## Crystals of space group R-3m that contain chlorine and their formation energy, elastic constant C33 and lattice parameter a

We calculated the formation energy, elastic constant C33 and lattice parameter a of 6 crystals of space group R-3m that contain chlorine with PBEsol, using Quantum ESPRESSO, and the results are listed below.

| crystal | formation energy (eV/atom) | C33 (GPa) | a (Å) |
|---|---|---|---|
| K5ICl4 | -1.92 | 24.9 | 4.498 |
| Li4AsCl | -0.96 | 29.4 | 4.290 |
| Li4PCl | -0.98 | 35.8 | 4.183 |
| Ca2PCl | -1.72 | 56.3 | 4.130 |
| Ba2AuClO2 | -2.10 | 62.2 | 4.298 |
| Li4NCl | -0.93 | 76.0 | 3.612 |

On the whole, a higher elastic constant C33 goes with a smaller lattice parameter a in this table. Expect some exceptions. The tendency does not hold for Ba2AuClO2 and Li4PCl. The elastic constant C33 of Ba2AuClO2 is 62.2 GPa and that of Li4PCl is 35.8 GPa, but the lattice parameter a of Ba2AuClO2 (4.298 Å) is larger than that of Li4PCl (4.183 Å). Replacing one element by the next heavier member of its group lowers the elastic constant C33 at each step: Li4NCl 76.0 GPa, Li4PCl 35.8 GPa, Li4AsCl 29.4 GPa. The highest elastic constant C33 in the table belongs to Li4NCl (76.0 GPa). The lowest elastic constant C33 belongs to K5ICl4 (24.9 GPa).